Calculated minimum direct gap, ionisation energy and electron affinity for sheets that contain selenium

The table lists minimum direct gap, ionisation energy and electron affinity for 6 sheets that contain selenium. All values were calculated with HSE03 in VASP. rev-vdW-DF2 was used for an earlier relaxation of the crystal structures.

| crystal | form | minimum direct gap (eV) | ionisation energy (eV) | electron affinity (eV) |
|---|---|---|---|---|
| GeSe | 3 layers | 1.270 | 4.754 | 3.495 |
| Sn2TeSe | single layer | 0.636 | 4.127 | 3.550 |
| Sn2SeS | single layer | 1.484 | 4.616 | 3.272 |
| ZrSn2Se6 | 2 layers | 1.227 | 6.286 | 5.595 |
| Pb2TeSe | single layer | 1.241 | 4.591 | 3.392 |
| Ge2TeSe | single layer | 0.894 | 4.389 | 3.591 |

Crystals with a larger electron affinity mostly have a smaller minimum direct gap. The tendency does not hold for every pair. For ZrSn2Se6, the electron affinity is larger than for Sn2TeSe (5.595 eV and 3.550 eV), but the minimum direct gap is larger (1.227 eV and 0.636 eV). The minimum direct gap is largest for Sn2SeS (1.484 eV) and smallest for Sn2TeSe (0.636 eV).